The table below gives the minimum optical phonon frequency, transverse speed of sound and formation energy of 11 crystals that contain indium, calculated with PET-OMAD-S in UPET 0.3.1.

```
crystal          min. optical phonon at Γ (cm⁻¹)  transverse speed of sound (km/s)  formation energy (eV/atom)
YSc2InN4 (R3m)                               102                               4.4                     -1.4423
Y2InN3 (I4/mmm)                              110                               3.9                     -1.1881
Y2InN3 (Immm)                                107                               3.7                     -1.1914
YAlIn2N4 (P2/m)                             -111                               3.7                     -0.5894
GaIn2P3 (I-4m2)                               63                               2.7                     -0.2503
Ga2InAs3 (Imm2)                               53                               2.4                     -0.2641
InCdPS (R3m)                                  47                               2.3                     -0.4094
GaIn3SbN3 (Pm)                                62                               2.1                      0.1566
In4BiP3 (P-43m)                               43                               2.0                     -0.0773
In6Se7 (P2_1/m)                               21                               1.6                     -0.4717
AlInTe3 (R-3)                                 39                               1.4                     -0.2711
```

The highest transverse speed of sound in the table belongs to YSc2InN4, at 4.4 km/s, and the lowest to AlInTe3, at 1.4 km/s. As a rule, the crystals with a higher formation energy have a lower transverse speed of sound, though the rule is not strict. The tendency does not hold everywhere. Take GaIn2P3 and In6Se7: GaIn2P3 has the higher formation energy, -0.2503 eV/atom against -0.4717 eV/atom, but its transverse speed of sound of 2.7 km/s is higher than the 1.6 km/s of In6Se7. Read the negative entries in this phonon table as imaginary frequencies. Where one appears, the structure as given is not stable.